The volume per atom and formation energy shown here were calculated for 19 crystals of space group P-4m2 with MACE at the MACE-MPA-0+D3(BJ) level. The mean atomic masses were not computed but derived from the formulas.

| crystal | volume per atom (Å³) | mean atomic mass (u) | formation energy (eV/atom) |
|---|---|---|---|
| ZrSiO4 | 10.3 | 31 | -2.77 |
| HfTiO4 | 10.4 | 48 | -3.39 |
| HfGeO4 | 10.5 | 53 | -2.61 |
| Hf3TiO8 | 10.7 | 59 | -3.57 |
| ZrGeO4 | 10.8 | 38 | -2.50 |
| Zr2HfTiO8 | 11.0 | 45 | -3.46 |
| Zr3TiO8 | 11.2 | 37 | -3.40 |
| HfSnO4 | 11.3 | 60 | -2.76 |
| ZrHfO4 | 11.3 | 56 | -3.66 |
| Zr3HfO8 | 11.4 | 48 | -3.61 |
| YNbO4 | 11.5 | 41 | -3.10 |
| MgZnO2 | 12.0 | 30 | -2.20 |
| ScAlN2 | 12.2 | 25 | -1.53 |
| Hf4SiGeSn2O16 | 12.3 | 55 | -2.83 |
| ZrHfSe4 | 23.1 | 98 | -1.08 |
| Al2SbP | 24.0 | 52 | -0.27 |
| Ga2SbP | 24.1 | 73 | -0.21 |
| In2AsP | 27.2 | 84 | -0.18 |
| AlTlSb2 | 32.6 | 119 | 0.06 |

AlTlSb2 and ZrHfO4 mark the two ends of the range in formation energy, with 0.06 eV/atom and -3.66 eV/atom. A larger volume per atom tends to come with a higher formation energy.

ZrHfO4 and ZrSiO4 go against this. ZrHfO4 has the larger volume per atom (11.3 Å³ against 10.3 Å³), yet its formation energy, -3.66 eV/atom, is lower than that of ZrSiO4, -2.77 eV/atom. The tendency likewise fails for Zr3HfO8 and HfGeO4. With 11.4 Å³ against 10.5 Å³, Zr3HfO8 has the larger volume per atom, while its formation energy (-3.61 eV/atom) is lower than that of HfGeO4 (-2.61 eV/atom). The 13 crystals that contain oxygen have a mean formation energy of -3.07 eV/atom, the others one of -0.54 eV/atom.